# Computed outward shift of the neighbours, defect formation energy and maximum shift of a host atom for a set of oxygen vacancies

This table contains calculated outward shift of the neighbours, defect formation energy and maximum shift of a host atom for 9 oxygen vacancies. Method: SevenNet-0+D3(BJ). Code: SevenNet 0.13.0.

```
crystal,crystal structure,defect,mean outward shift of neighbours (Å),defect formation energy (eV),max. shift of a host atom (Å)
Hg2SO4,P2/c,"O vacancy (site 1 of 2), cell of 27 atoms",-0.347,2.22,1.1
LiBO2,I-42d,"O vacancy, cell of 31 atoms",-0.265,6.95,0.3
YAuO2,P6_3/mmc,"O vacancy, cell of 31 atoms",-0.214,3.98,0.9
MgZnO2,P3m1,"O vacancy (next to 4 Mg), cell of 31 atoms",-0.037,6.74,0.0
Zr3HfO8,Amm2,"O vacancy (site 3 of 6), cell of 23 atoms",-0.033,6.14,0.1
HfGe2SnO8,Cmm2,"O vacancy (site 2 of 4), cell of 23 atoms",-0.002,4.90,0.6
Mg4ZnO5,R-3m,"O vacancy (site 2 of 3), cell of 39 atoms",0.012,7.78,0.0
Ba3ZrTi2O9,Cmm2,"O vacancy (next to 1 Ti and 1 Zr), cell of 29 atoms",0.137,5.62,0.2
Rb2Hf2O5,P4/mmm,"O vacancy (6-fold site), cell of 35 atoms",0.309,7.12,0.3
```

Crystals with a higher defect formation energy tend to have a smaller maximum shift of a host atom. An exception is the O vacancy in Rb2Hf2O5: its defect formation energy is higher than that of the O vacancy in Zr3HfO8 (7.12 eV against 6.14 eV), yet its maximum shift of a host atom is larger (0.3 Å against 0.1 Å).